Volume per atom and density across crystals that contain rubidium

We calculate the volume per atom and density of 17 crystals that contain rubidium with SevenNet-0, running SevenNet, and collect the results in this table. The mean atomic mass does not come from the calculations. It follows directly from the formula.

\begin{tabular}{lrrrr}
\hline
crystal & structure & mean atomic mass (u) & volume per atom (Å³) & density (g/cm³) \\
\hline
RbV2SbO6 & I-42m & 40.5 & 11.999 & 5.6 \\
RbNaTa2O6 & Amm2 & 56.6 & 13.121 & 7.2 \\
RbCuF3 & cubic perovskite & 41.2 & 14.167 & 4.8 \\
RbCoF3 & P4/mmm & 40.3 & 14.472 & 4.6 \\
Rb2CrAgF6 & Fm-3m & 44.5 & 17.102 & 4.3 \\
RbNaH2O2 & Pm & 23.7 & 17.165 & 2.3 \\
RbCaF3 & cubic perovskite & 36.5 & 18.467 & 3.3 \\
RbBiF4 & R-3m & 61.7 & 18.864 & 5.4 \\
RbFe2As2 & I4/mmm & 69.4 & 20.980 & 5.5 \\
Rb2Ni3S4 & Fmmm & 52.8 & 23.259 & 3.8 \\
Rb2Sn2O3 & R-3m & 65.2 & 24.907 & 4.3 \\
CsRbSc2Se4 & C2/m & 78.0 & 29.222 & 4.4 \\
CsRbH2 & P4/mmm & 55.1 & 30.378 & 3.0 \\
Rb2BrF & P4/mbm & 67.5 & 32.280 & 3.5 \\
RbGeBr3 & cubic perovskite & 79.6 & 33.987 & 3.9 \\
Rb2SnBr6 & Fm-3m & 85.5 & 36.697 & 3.9 \\
Rb2HfI6 & Fm-3m & 123.4 & 45.778 & 4.5 \\
\hline
\end{tabular}

The volume per atom and the mean atomic mass tend to rise together: a larger volume per atom usually comes with a higher mean atomic mass. RbCaF3 and RbNaTa2O6 run against this tendency: RbCaF3 has the larger volume per atom (18.467 Å³ against 13.121 Å³), yet its mean atomic mass is lower (36.5 u against 56.6 u). RbV2SbO6 shows the smallest volume per atom (11.999 Å³), while Rb2HfI6 shows the largest (45.778 Å³). The 3 crystals that contain bromine have a mean volume per atom of 34.321 Å³. The others average 21.420 Å³.